The table below lists work function, net spin moment per atom and density of states near the Fermi level for 6 films with (010) faces that contain arsenic. All values are calculated, using PBEsol in the unnamed code.

| crystal | crystal structure | film | work function (eV) | net moment per atom (μB) | DOS within 0.2 eV of the Fermi level (states/eV per atom) |
|---|---|---|---|---|---|
| Mn2CrMoAs4(010) | – | 12 Å, Mo at the surface | 3.626 | 0.7 | 0.780 |
| VMn2CrAs4(010) | – | 12 Å, V at the surface | 3.666 | 0.8 | 0.879 |
| MnCrAs2(010) | – | 12 Å, Cr at the surface | 3.861 | 0.9 | 0.702 |
| Mn2CrFeAs4(010) | – | 12 Å, Fe at the surface | 3.952 | 0.9 | 0.710 |
| Mn3As2(010) | C2/m | 3.5 Å | 4.439 | 1.6 | 0.682 |
| Fe2Sb3As(010) | – | 13 Å, As at the surface | 4.621 | 0.2 | 0.633 |

There is a rough inverse trend. A higher density of states near the Fermi level mostly comes with a smaller work function. Mn2CrMoAs4(010) and VMn2CrAs4(010) are a counterexample. With 0.879 states/eV per atom against 0.780 states/eV per atom, VMn2CrAs4(010) has the higher density of states near the Fermi level. But its work function is larger: 3.666 eV, against 3.626 eV for Mn2CrMoAs4(010). The largest work function in the table belongs to Fe2Sb3As(010) (4.621 eV). The smallest belongs to Mn2CrMoAs4(010) (3.626 eV).